### Volume per atom, density and formation energy of crystals that contain germanium

The table below holds 13 crystals that contain germanium. Its columns give the volume per atom, density and formation energy. The values come from calculations with PBE in SIESTA.

| crystal | structure | volume per atom (Å³) | density (g/cm³) | formation energy (eV/atom) |
|---|---|---|---|---|
| Sc2GeTe4 | I-4m2 | 29.8 | 5.4 | -0.8231 |
| Ca2MgGe2Pb | P-4m2 | 28.8 | 4.4 | -0.2973 |
| Si5Ge3Sn2 | R3m | 24.7 | 4.0 | 0.1115 |
| PtGe | Pnma | 17.1 | 13.0 | -0.4162 |
| PdPt5SiGe2 | Pm | 15.6 | 14.8 | -0.4307 |
| AuGeN | P6_3mc | 15.3 | 10.2 | 0.3074 |
| NiPdGe2 | Pmc2_1 | 15.3 | 8.4 | -0.3251 |
| PdIr5SiGe2 | Amm2 | 15.0 | 15.2 | -0.1391 |
| TaVSi2Ge2 | Cm | 14.9 | 8.1 | -0.2353 |
| CoGe2 | Cmce | 14.9 | 7.6 | -0.0774 |
| CoPdSiGe | Pmn2_1 | 14.2 | 7.8 | -0.3290 |
| Mo2Si3Ge | Aem2 | 14.1 | 6.8 | -0.3661 |
| Co4Si3Ge | R3 | 11.4 | 7.2 | -0.4472 |

For these crystals, the formation energy and the density appear unrelated. AuGeN has the highest formation energy here, 0.3074 eV/atom. Sc2GeTe4 has the lowest, -0.8231 eV/atom.

Not every crystal in this list is known to be makeable. Calculations of this kind do not settle that. A few exist only on paper.